# Distance to the site's neighbours and change in volume per atom in point defects in crystals that contain lithium, calculated values

Listed below are 10 point defects in crystals that contain lithium with their distance to the site's neighbours and change in volume per atom, all calculated in UPET 0.3.1 with PET-OMat-S.

| crystal | crystal structure | defect | mean distance to neighbours (Å) | change in volume (%) |
|---|---|---|---|---|
| LiTiO2 | R-3m | Cl-doped, cell of 28 atoms | 2.3095 | 4.64 |
| LiH | rock salt | Hg-doped, cell of 54 atoms | 2.1167 | 3.83 |
| LiPt7 | Fm-3m | Ag-doped, cell of 32 atoms | 2.7992 | 0.45 |
| Ba2LiOsO6 | Fm-3m | 25% Sr | 2.8523 | -2.30 |
| NaLiSn4As4 | P2/m | In-doped, cell of 30 atoms | 2.7212 | -0.17 |
| LiCoO2 | R-3m | Ge-doped, cell of 28 atoms | 1.9269 | 2.06 |
| KLiTe | P4/nmm | 12.5% Co, +1.5% biaxial strain in the (001) plane | 2.7725 | -0.73 |
| CaLiIrH6 | F-43m | Zn-doped, cell of 36 atoms | 2.4828 | 1.84 |
| Li2MgPbP2O8 | P-3 | 12.5% N | 1.6453 | 2.18 |
| Na2Li2TeSe | R3m | 25% Zn | 3.1437 | -2.23 |

The change in volume per atom mostly falls as the distance to the site's neighbours rises across the table. Compared with Ge-doped LiCoO2, Cl-doped LiTiO2 has the larger distance to the site's neighbours (2.3095 Å against 1.9269 Å) and still the larger change in volume per atom (4.64 % against 2.06 %). Of the crystals listed, Cl-doped LiTiO2 has the largest change in volume per atom, at 4.64 %, and Ba2LiOsO6 with 25% Sr the smallest, at -2.30 %.